Computed bulk modulus, density and shear modulus for crystals that contain tin

The table lists the calculated bulk modulus, density and shear modulus of 13 crystals that contain tin. All values were obtained with PET-MAD-S 1.6 in UPET 0.3.1.

```
crystal	bulk modulus (GPa)	density (g/cm³)	shear modulus (GPa)
Ge4SnPb3 (P3m1)	46.90	6.81	21.52
Si4Ge5Sn (I-4)	72.04	4.36	42.63
Si3GeSnC3 (Pm)	97.61	4.24	55.66
HfSn3TeSe2S5 (P1)	41.28	5.31	22.91
Si8Ge6Sn3Pb3 (Pm)	58.94	5.21	31.34
Si5SnC6 (P3m1)	195.68	4.06	150.72
Si12GeSn (R3m)	80.75	2.95	49.53
CuSn (NiAs type)	76.09	8.07	6.34
Si4GeSnN8 (Pm)	210.23	4.21	77.17
Cd4Ge3SnAs8 (C2)	59.06	5.52	27.49
Sn5C3 (Pmm2)	93.51	6.68	45.69
BaAlSn (P-6m2)	40.96	4.82	27.15
Si3Sn4Pb9 (P3m1)	38.13	7.07	15.26
```

In general, a higher shear modulus is accompanied by a lower density. Counter to this tendency, the density of Sn5C3 (6.68 g/cm³) is higher than that of BaAlSn (4.82 g/cm³), even though the shear modulus of Sn5C3 is higher (45.69 GPa vs 27.15 GPa). An additional case in which the trend is not obeyed is given by Si4GeSnN8 and Si12GeSn. Of the two, the higher shear modulus is found for Si4GeSnN8, at 77.17 GPa versus 49.53 GPa, while the density of Si4GeSnN8 is higher, at 4.21 g/cm³ versus 2.95 g/cm³. When the crystals are divided according to whether they contain silicon, the mean density is 4.59 g/cm³ for the 7 that do and 6.20 g/cm³ for those that do not.